The table lists c-axis thermal expansion coefficient at 300 K and transverse speed of sound for 12 crystals of space group P-3m1. All values were obtained from PBEsol calculations in VASP 6.6.1.

\begin{tabular}{lrr}
\hline
crystal & c-axis thermal expansion coefficient at 300 K (×10⁻⁶/K) & transverse speed of sound (km/s) \\
\hline
CdPb2S3 & 24.37 & 1.9 \\
SrCd2As2 & 19.99 & 2.2 \\
BaCd2As2 & 18.80 & 2.1 \\
Sn3TeSe2 & 18.80 & 2.2 \\
La2O3 & 16.72 & 2.5 \\
SnPb2SeS2 & 16.59 & 2.1 \\
AgPt & 12.88 & 2.0 \\
GaIn2N3 & 12.50 & 3.4 \\
TaNbC2 & 11.09 & 4.0 \\
Sc2GaN3 & 10.03 & 4.7 \\
Si3Sn & 3.31 & 3.4 \\
TaMoC2 & 1.61 & 4.2 \\
\hline
\end{tabular}

Transverse speeds of sound range from 1.9 km/s for CdPb2S3 to 4.7 km/s for Sc2GaN3. The data show a tendency for transverse speed of sound to be lower where c-axis thermal expansion coefficient at 300 K is larger. An exception is SrCd2As2, whose c-axis thermal expansion coefficient at 300 K of 19.99 ×10⁻⁶/K exceeds that of AgPt (12.88 ×10⁻⁶/K), yet whose transverse speed of sound (2.2 km/s) is higher than that of AgPt (2.0 km/s). Among the 3 crystals that contain cadmium, the mean transverse speed of sound is 2.1 km/s. For all others it is 3.2 km/s.